# Computed work function, density of states near the Fermi level and mean nearest-neighbour distance of films with (100) faces

The table lists work function, density of states near the Fermi level and mean nearest-neighbour distance for 8 films with (100) faces. I calculated all values with PBE in VASP.

```
crystal        crystal structure                     film  work function (eV)  DOS within 0.2 eV of the Fermi level (states/eV per atom)  mean nearest-neighbour distance (Å)
Ti2N(100)                 rutile                    9.9 Å                3.29                                                       1.07                               2.0546
TaNb2Mo2(100)                  –  13 Å, Ta at the surface                3.80                                                       0.87                               2.7044
Al2Cd(100)                I4/mmm                    7.6 Å                4.02                                                       0.39                               2.8409
Al4RuMo(100)                Cmmm                    6.8 Å                4.36                                                       0.77                               2.6217
ZrInCuBi(100)             P4/nmm                    4.2 Å                4.36                                                       0.54                               2.7571
Pd3GeSn2(100)                  –   9 Å, Ge at the surface                4.48                                                       0.42                               2.6398
TiCoSi(100)                 Pnma                    9.2 Å                4.80                                                       0.85                               2.3408
CoNiSi(100)               Pmn2_1                    7.4 Å                4.89                                                       1.08                               2.3002
```

CoNiSi(100) has the largest work function in the table, 4.89 eV. Ti2N(100) has the smallest, 3.29 eV. The mean nearest-neighbour distance and the work function show no clear connection here.